Here are 10 films that contain boron with their ionisation energy, electron affinity and band gap. The values come from r2SCAN calculations run in VASP 6.6.1.

```
crystal         crystal structure    film  ionisation energy (eV)  electron affinity (eV)  band gap (eV)
TlBS3(010)                 P2_1/c  17.6 Å                     4.9                    2.78           2.14
Al2In2BP5(010)                 Cm   7.7 Å                     5.6                    4.14           1.49
AlGa2B3N6(010)                 Cm   4.3 Å                     5.1                    3.99           1.12
InBP2(11-20)                 P3m1   3.6 Å                     5.4                    4.33           1.10
BP(110)               zinc blende   6.4 Å                     6.0                    5.09           0.88
Al2BAs3(010)                 Imm2  17.1 Å                     4.8                    3.98           0.85
B3SbAs2(11-20)               P3m1   7.0 Å                     5.2                    4.64           0.58
LiBC(11-20)              P6_3/mmc   4.1 Å                     4.0                    3.47           0.50
AlInBSb3(010)                  Cm   6.2 Å                     4.9                    4.65           0.28
InBSb2(11-20)                P3m1   6.1 Å                     4.0                    3.87           0.17
```

Averaged over the 3 crystals that contain phosphorus, the ionisation energy is 5.7 eV. For the rest it is 4.7 eV. As a rule, though with exceptions, the electron affinity is larger where the ionisation energy is higher. This does not hold for Al2In2BP5(010) and AlInBSb3(010), though: the ionisation energy of Al2In2BP5(010) is higher (5.6 eV compared with 4.9 eV), yet its electron affinity is smaller than that of AlInBSb3(010) (4.14 eV compared with 4.65 eV).